Each row of the table is one of 14 gold-doped crystals, and the columns give the change in volume per atom and distance to the site's neighbours. These values were obtained by calculation with PET-OMAD-S in UPET.

```
crystal,crystal structure,defect,change in volume (%),mean distance to neighbours (Å)
NiSi3P4,I-42m,"Au-doped, cell of 32 atoms",1.981,2.3575
ZnPdP4,Pc,"Au-doped, cell of 24 atoms",1.620,2.6088
HfN,rock salt,"Au-doped, cell of 54 atoms",0.805,2.4087
Na2HgSn,F-43m,"Au-doped, cell of 32 atoms",-1.684,3.0226
SrZn13,Fm-3c,"Au-doped, cell of 28 atoms",1.688,2.6581
PdPt3Si4,Pm,"Au-doped, cell of 32 atoms",0.738,2.7017
Ti2Ag,I4/mmm,"Au-doped, cell of 27 atoms",-0.175,2.8829
Pt,fcc,"Au-doped, cell of 27 atoms",0.445,2.7781
Mg2AgPd,Cmmm,"Au-doped, +1.2% biaxial strain in the (110) plane, cell of 32 atoms",-0.170,3.0378
Zr3Tl,Pm-3n,"Au-doped, cell of 32 atoms",-0.857,3.0511
NiSi,Pmmn,"Au-doped, cell of 32 atoms",3.036,2.5774
InAg3,Cu3Au type,"Au-doped, cell of 32 atoms",0.000,2.9310
Cu2HgSiTe4,I-42m,"Au-doped, cell of 40 atoms",-0.846,2.7164
Al3CuAg,P3m1,"Au-doped, cell of 45 atoms",-0.046,2.7332
```

- Start by finding the ends of the range. Au-doped Zr3Tl has the largest distance to the site's neighbours in the table, 3.0511 Å, and Au-doped NiSi3P4 has the smallest distance to the site's neighbours, 2.3575 Å.
- As a rough rule, crystals with a larger change in volume per atom tend to have a smaller distance to the site's neighbours.
- The trend breaks for Au-doped InAg3 and Au-doped Cu2HgSiTe4: Au-doped InAg3 has a larger change in volume per atom (0.000 %, against −0.846 % for Au-doped Cu2HgSiTe4), but the distance to the site's neighbours of Au-doped InAg3 is larger, at 2.9310 Å against 2.7164 Å.
- A second case worth looking at involves Au-doped SrZn13 and Au-doped HfN. Here Au-doped SrZn13 has the larger change in volume per atom, with 1.688 % against 0.805 % for Au-doped HfN. Its distance to the site's neighbours, however, is larger, at 2.6581 Å compared with 2.4087 Å for Au-doped HfN.
- If we take only the crystals that contain silicon, there are 4 of them, and their mean distance to the site's neighbours is 2.5882 Å. The remaining ones come to 2.8112 Å.